Listed here are 10 films that contain iridium with their mean nearest-neighbour distance, density of states near the Fermi level and work function, each obtained from a PBEsol calculation in VASP 6.6.1.

| crystal | crystal structure | film | mean nearest-neighbour distance (Å) | DOS within 0.2 eV of the Fermi level (states/eV per atom) | work function (eV) |
|---|---|---|---|---|---|
| CoNiIrSi6(100) | I4mm | 3.8 Å | 2.3002 | 0.4 | 4.66 |
| NbIrSi(001) | Pnma | 14.5 Å | 2.4754 | 0.6 | 4.37 |
| Al3CoPtIr(110) | P4mm | 8.1 Å | 2.5027 | 0.6 | 5.03 |
| AgIrGe2(100) | Pmn2_1 | 3.7 Å | 2.5237 | 0.7 | 4.85 |
| Ir3Ru2(111) | – | 11 Å, Ru at the surface | 2.6356 | 1.2 | 5.24 |
| Ir2Ru3(001) | – | 9 Å, Ir at the surface | 2.6283 | 1.3 | 5.51 |
| Al2CoIr(110) | Heusler | 8.3 Å | 2.4815 | 0.6 | 5.02 |
| Ir6Ru(100) | C2/m | 8.5 Å | 2.6079 | 1.2 | 5.21 |
| IrW(100) | Pmma | 13.3 Å | 2.6564 | 0.7 | 5.10 |
| IrWO5(010) | Amm2 | 9.8 Å | 1.8801 | 0.3 | 5.20 |

For density of states near the Fermi level, the range runs from 0.3 states/eV per atom for IrWO5(010) up to 1.3 states/eV per atom for Ir2Ru3(001). With some exceptions, the crystals whose density of states near the Fermi level is higher also show a larger mean nearest-neighbour distance. For Ir2Ru3(001) and IrW(100), things go the other way: Ir2Ru3(001) leads in density of states near the Fermi level with 1.3 states/eV per atom against 0.7 states/eV per atom, but its mean nearest-neighbour distance is smaller, at 2.6283 Å compared with 2.6564 Å. On average, the density of states near the Fermi level comes to 1.2 states/eV per atom for the 3 crystals that contain ruthenium, against 0.6 states/eV per atom for the rest.